The minimum direct gap and effective hole mass shown below were computed for 7 crystals that contain zirconium using r2SCAN in Quantum ESPRESSO. The crystal structures entering these calculations had been relaxed with PBEsol in a prior step.

| crystal | structure | minimum direct gap (eV) | hole mass (mₑ) |
|---|---|---|---|
| Zr3Hf2O10 | I4/mmm | 4.0 | 0.7 |
| Sr2ZrTiO6 | Amm2 | 3.7 | 1.4 |
| KLaZr2O6 | Amm2 | 4.1 | 1.4 |
| ZrO2 | P4_2/mnm | 4.2 | 1.9 |
| ZrO2 | fluorite | 4.4 | 0.7 |
| ZrTiO4 | Pmma | 2.8 | 1.8 |
| ZrHfO4 | Pc | 4.7 | 1.8 |

Of all entries, ZrHfO4 shows the largest minimum direct gap and ZrTiO4 the smallest. There is no evident connection here between the effective hole mass and the minimum direct gap.